Listed below are the lattice parameter c and mean nearest-neighbour distance of 13 crystals of the WC type, as calculated with PET-OMat-S in UPET. Mean atomic masses are derived from the formulas and do not come from the calculations.

```
crystal  mean atomic mass (u)  c (Å)  mean nearest-neighbour distance (Å)
CoP                     44.95   2.50                               2.2992
GaP                     50.35   3.13                               2.6201
NbS                     62.48   3.35                               2.5383
AlCo                    42.96   3.81                               2.4734
AlPt                   111.03   3.95                               2.6203
LuTe                   151.28   3.98                               3.0564
RuOs                   145.65   4.32                               2.6774
IrRu                   146.64   4.35                               2.6886
PtMo                   145.52   4.50                               2.7765
MnRu                    78.00   4.57                               2.5409
AuIr                   194.59   4.81                               2.7879
ZrTi                    69.55   4.92                               3.0430
MgHf                   101.40   5.50                               3.0415
```

Crystals with a larger lattice parameter c mostly have a larger mean nearest-neighbour distance as well, though the rule does not hold for every pair. For MnRu and LuTe the tendency is reversed: lattice parameter c 4.57 Å against 3.98 Å, mean nearest-neighbour distance 2.5409 Å against 3.0564 Å, so MnRu has the larger lattice parameter c but the smaller mean nearest-neighbour distance. At the top end of the lattice parameter c range stands MgHf with 5.50 Å. The bottom end is CoP with 2.50 Å.